Mean nearest-neighbour distance, net spin moment per atom and band gap calculated for crystals that contain chlorine

For 9 crystals that contain chlorine we have calculated the mean nearest-neighbour distance, net spin moment per atom and band gap with PBEsol, using VASP, and the results are collected in the following table. The mean atomic mass in the table is not a result of the calculations. It follows directly from the formula.

\begin{tabular}{lrrrr}
\hline
crystal & mean atomic mass (u) & mean nearest-neighbour distance (Å) & net moment per atom (μB) & band gap (eV) \\
\hline
LiVCl4 (I4\_1md) & 33.3 & 2.3415 & 0.3 & 0.0 \\
Cs2NaVCl6 (Fm-3m) & 55.2 & 2.6551 & 0.2 & 0.0 \\
PrClO (P4/nmm) & 64.1 & 2.5633 & 0.7 & 0.0 \\
KCrCl3 (cubic perovskite) & 39.5 & 2.6380 & 0.8 & 0.0 \\
MnH4Cl2O2 (C2/m) & 18.0 & 1.3661 & 0.6 & 1.5 \\
CsCoCl3 (R-3m) & 59.6 & 2.6211 & 0.6 & 0.0 \\
ZrVCl6 (Fm-3m) & 44.4 & 2.4129 & 0.4 & 0.4 \\
Eu2Cl3F (Pn-3m) & 71.5 & 2.8673 & 2.3 & 0.5 \\
K2MoCl6 (Fm-3m) & 43.0 & 2.6034 & 0.2 & 0.0 \\
\hline
\end{tabular}

- The mean nearest-neighbour distance spans a range from 1.3661 Å for MnH4Cl2O2 up to 2.8673 Å for Eu2Cl3F.
- A larger mean nearest-neighbour distance mostly goes together with a higher mean atomic mass in this table, although some crystals depart from this.
- One departure from the rule is found in KCrCl3, whose mean nearest-neighbour distance of 2.6380 Å is larger than the 2.5633 Å of PrClO, while its mean atomic mass of 39.5 u is lower than the 64.1 u of PrClO.